# Gap between filled and empty levels and maximum atomic spin moment in a set of point defects in crystals that contain bromine

This section reports calculated gap between filled and empty levels and maximum atomic spin moment for 11 point defects in crystals that contain bromine. All values come from r2SCAN+D3(BJ) calculations carried out in VASP 6.6.1.

| crystal | crystal structure | defect | gap between filled and empty levels (eV) | max. spin moment of an atom (μB) |
|---|---|---|---|---|
| NbBr4 | C2/m | 4.17% Te | 0.5 | 0.80 |
| InBrO | Pmmn | 12.5% S | 1.1 | 0.55 |
| BeBr2 | Ibam | 5% Se | 1.4 | 0.52 |
| H6C6Br3N | P2_1/m | H vacancy (site 3 of 5), cell of 31 atoms | 2.3 | 0.51 |
| BrF3 | Cmc2_1 | 25% Te | 1.2 | 0.50 |
| BiSBr | Pnma | Cd-doped, cell of 24 atoms | 0.3 | 0.38 |
| SbBr3 | R-3 | Sn-doped, cell of 32 atoms | 0.5 | 0.29 |
| Bi2BrClO2 | P4mm | Pb-doped, cell of 24 atoms | 0.1 | 0.21 |
| BiBr3 | C2/m | Pb-doped, cell of 32 atoms | 0.2 | 0.17 |
| NaBiAsBr | R3m | As vacancy, cell of 27 atoms | 0.0 | 0.14 |
| Te6Br2O11 | Cmcm | Al-doped, cell of 38 atoms | 0.1 | 0.11 |

As a rule, though not without exceptions, the crystals with a larger maximum atomic spin moment are also those with a larger gap between filled and empty levels. NbBr4 with 4.17% Te and the H vacancy in H6C6Br3N illustrate an exception: the maximum atomic spin moment of NbBr4 with 4.17% Te (0.80 μB) is larger than that of the H vacancy in H6C6Br3N (0.51 μB), but the gap between filled and empty levels of NbBr4 with 4.17% Te (0.5 eV) is smaller than that of the H vacancy in H6C6Br3N (2.3 eV). The 4 crystals that contain bismuth have a mean maximum atomic spin moment of 0.23 μB, against 0.47 μB for the rest.